## Summary of distance to the site's neighbours and change in volume per atom across silver-doped crystals that contain sulfur

Entries: 12 silver-doped crystals that contain sulfur. Columns: distance to the site's neighbours and change in volume per atom, as calculated with PBEsol in VASP.

| crystal | crystal structure | defect | mean distance to neighbours (Å) | change in volume (%) |
|---|---|---|---|---|
| Sn2PbS3 | P-3m1 | Ag-doped, cell of 24 atoms | 2.8030 | -2.889 |
| Mg3ZnS4 | Pm-3m | Ag-doped, cell of 32 atoms | 2.6664 | 0.671 |
| MnS | R-3m | Ag-doped, cell of 28 atoms | 2.6318 | 0.645 |
| Cd5Se4S | R3m | Ag-doped, cell of 30 atoms | 2.5705 | -0.808 |
| Zn6TeSeS4 | R3 | Ag-doped, cell of 24 atoms | 2.5318 | 0.797 |
| Mg3SeS2 | P3m1 | Ag-doped, cell of 24 atoms | 2.5189 | -0.062 |
| Lu2MgS4 | spinel | Ag-doped, cell of 28 atoms | 2.4851 | -0.095 |
| MgCdS2 | P3m1 | Ag-doped, cell of 36 atoms | 2.4775 | -0.604 |
| MgZnCd4S6 | P3m1 | Ag-doped, cell of 48 atoms | 2.4689 | -0.517 |
| CdZnS2 | P3m1 | Ag-doped, cell of 36 atoms | 2.4506 | -0.820 |
| CuRh2S4 | spinel | Ag-doped, cell of 28 atoms | 2.4022 | 2.100 |
| Cs2HgS2 | Pbam | Ag-doped, cell of 30 atoms | 2.2737 | -0.667 |

The distance to the site's neighbours is largest for Ag-doped Sn2PbS3 and smallest for Ag-doped Cs2HgS2, at 2.8030 Å and 2.2737 Å. In this set, the change in volume per atom does not follow the distance to the site's neighbours in any clear way.